This table contains calculated values of the transverse speed of sound, c-axis thermal expansion coefficient at 300 K and elastic constant C13 for 8 crystals of space group I4/mcm. The calculations were made with PET-OMAD-S in UPET 0.3.1.

| crystal | transverse speed of sound (km/s) | c-axis thermal expansion coefficient at 300 K (×10⁻⁶/K) | C13 (GPa) |
|---|---|---|---|
| BaZrO3 | 3.4 | -3 | 88.94 |
| Hf2Ge | 2.4 | 18 | 82.43 |
| Al2Cu | 2.8 | 20 | 75.61 |
| InTlTe2 | 1.3 | 23 | 15.61 |
| KHF2 | 2.4 | 44 | 13.51 |
| KInSe2 | 1.6 | 4 | 8.95 |
| KInTe2 | 1.4 | 29 | 8.43 |
| CsInSe2 | 1.5 | 15 | 6.27 |

The highest transverse speed of sound in the table is found for BaZrO3 (3.4 km/s), the lowest for InTlTe2 (1.3 km/s). A tendency is seen for the elastic constant C13 to be higher in crystals whose transverse speed of sound is higher.

An exception is KInSe2: its transverse speed of sound is higher than that of InTlTe2 (1.6 km/s against 1.3 km/s), yet its elastic constant C13 is lower (8.95 GPa against 15.61 GPa). Crystals that contain indium, 4 in number, have a mean transverse speed of sound of 1.4 km/s. For the others the mean is 2.8 km/s.